Outward shift of the neighbours, defect formation energy and maximum shift of a host atom calculated for oxygen vacancies in crystals that contain oxygen

Here we turn to 10 oxygen vacancies in crystals that contain oxygen, whose outward shift of the neighbours, defect formation energy and maximum shift of a host atom were calculated with SevenNet-0+D3(BJ). All calculations were made in SevenNet, and the table below sets out the results.

| crystal | crystal structure | defect | mean outward shift of neighbours (Å) | defect formation energy (eV) | max. shift of a host atom (Å) |
|---|---|---|---|---|---|
| Hg2SO4 | P2/c | O vacancy (site 1 of 2), cell of 27 atoms | −0.347 | 2.223 | 1.1 |
| Mg3Zn2O5 | C2/m | O vacancy (next to 5 Mg and 1 Zn), cell of 29 atoms | −0.032 | 6.783 | 0.6 |
| ZrHfO4 | I4_1/a | O vacancy, cell of 23 atoms | −0.022 | 6.464 | 0.3 |
| SrSO3 | P2_1/m | O vacancy (site 1 of 2), cell of 29 atoms | −0.200 | 3.655 | 0.2 |
| Ge2CO2 | I-4m2 | O vacancy, −0.5% biaxial strain in the (001) plane, cell of 24 atoms | −0.117 | 2.744 | 0.2 |
| KClO3 | R3m | O vacancy, cell of 44 atoms | −0.113 | 0.903 | 0.3 |
| GeSn3O8 | Pmmm | O vacancy (site 1 of 4), cell of 23 atoms | −0.071 | 3.943 | 0.7 |
| AlInO3 | P6_3/mmc | O vacancy (3-fold site), cell of 29 atoms | 0.126 | 6.683 | 0.1 |
| Ba2AlSbO6 | P4/mmm | O vacancy (next to 2 Sb), cell of 29 atoms | −0.006 | 3.889 | 0.1 |
| Sr2Ta2O7 | Fd-3m | O vacancy (next to 4 Sr), cell of 43 atoms | 0.056 | 4.765 | 0.1 |

As a broad tendency, the crystals with the higher defect formation energy are also those with the larger outward shift of the neighbours, but the tendency admits exceptions. One departure from the rule is found in the O vacancy in Mg3Zn2O5, whose defect formation energy of 6.783 eV is higher than the 4.765 eV of the O vacancy in Sr2Ta2O7, while its outward shift of the neighbours of −0.032 Å is smaller than the 0.056 Å of the O vacancy in Sr2Ta2O7. Of all the crystals in the table, the O vacancy in Mg3Zn2O5 has the highest defect formation energy, 6.783 eV, and the O vacancy in KClO3 the lowest, 0.903 eV.

All defects considered here are neutral. Their energies refer to exchange of atoms with the pure elements.